## Calculated change in volume per atom and density of states near the Fermi level for point defects in crystals that contain boron

For 9 point defects in crystals that contain boron, change in volume per atom and density of states near the Fermi level as calculated with PBEsol using the unnamed code.

<table>
<tr><th>crystal</th><th>crystal structure</th><th>defect</th><th>change in volume (%)</th><th>DOS within 0.4 eV of the Fermi level (states/eV per atom)</th></tr>
<tr><td>MoB2</td><td>R-3m</td><td>Mn-doped, cell of 24 atoms</td><td>−1.86</td><td>0.31</td></tr>
<tr><td>UReB4</td><td>Cmmm</td><td>Hf-doped, cell of 24 atoms</td><td>−1.36</td><td>0.62</td></tr>
<tr><td>Mo3B2</td><td>P4/mbm</td><td>Cr-doped, cell of 30 atoms</td><td>−1.21</td><td>0.54</td></tr>
<tr><td>TaB2</td><td>P6/mmm</td><td>Ti-doped, cell of 24 atoms</td><td>−0.89</td><td>0.30</td></tr>
<tr><td>YB6</td><td>Pm-3m</td><td>Sc-doped, cell of 28 atoms</td><td>0.18</td><td>0.13</td></tr>
<tr><td>TiB2</td><td>P6/mmm</td><td>6.25% Nb</td><td>0.55</td><td>0.16</td></tr>
<tr><td>ScB2</td><td>P6/mmm</td><td>P-doped, cell of 24 atoms</td><td>2.51</td><td>0.28</td></tr>
<tr><td>RuB2</td><td>Pmmn</td><td>P-doped, cell of 24 atoms</td><td>3.68</td><td>0.29</td></tr>
<tr><td>AlB2</td><td>P6/mmm</td><td>Sn-doped, cell of 24 atoms</td><td>6.01</td><td>0.15</td></tr>
</table>

Hf-doped UReB4 has the highest density of states near the Fermi level (0.62 states/eV per atom), and Sc-doped YB6 has the lowest density of states near the Fermi level (0.13 states/eV per atom). Mostly, a crystal with a higher density of states near the Fermi level has a smaller change in volume per atom. For P-doped RuB2 the density of states near the Fermi level is higher than for Sc-doped YB6 (0.29 states/eV per atom, 0.13 states/eV per atom), but the change in volume per atom is larger (3.68 %, 0.18 %).